### Minimum optical phonon frequency and c-axis lattice thermal conductivity at 300 K of crystals of space group R-3m that contain oxygen

The table lists the minimum optical phonon frequency and c-axis lattice thermal conductivity at 300 K of 10 crystals of space group R-3m that contain oxygen, calculated with PBEsol in VASP.

| crystal | min. optical phonon at Γ (cm⁻¹) | c-axis lattice thermal conductivity at 300 K (W/(m K)) |
|---|---|---|
| GaAgO2 | 84.1 | 31 |
| KYO2 | 106.8 | 4 |
| RbScO2 | 92.6 | 5 |
| Mg3ZnO4 | 126.2 | 6 |
| Mg2GaIn3O8 | 85.1 | 16 |
| NaTlO2 | 132.3 | 4 |
| InAgO2 | 84.2 | 24 |
| Mg3Zn2O5 | 91.6 | 6 |
| Ba2CuClO2 | 45.6 | 3 |
| GaCuO2 | 130.6 | 41 |

The minimum optical phonon frequency ranges from 45.6 cm⁻¹ for Ba2CuClO2 to 132.3 cm⁻¹ for NaTlO2. Knowing the c-axis lattice thermal conductivity at 300 K of a crystal in this table tells us little about its minimum optical phonon frequency.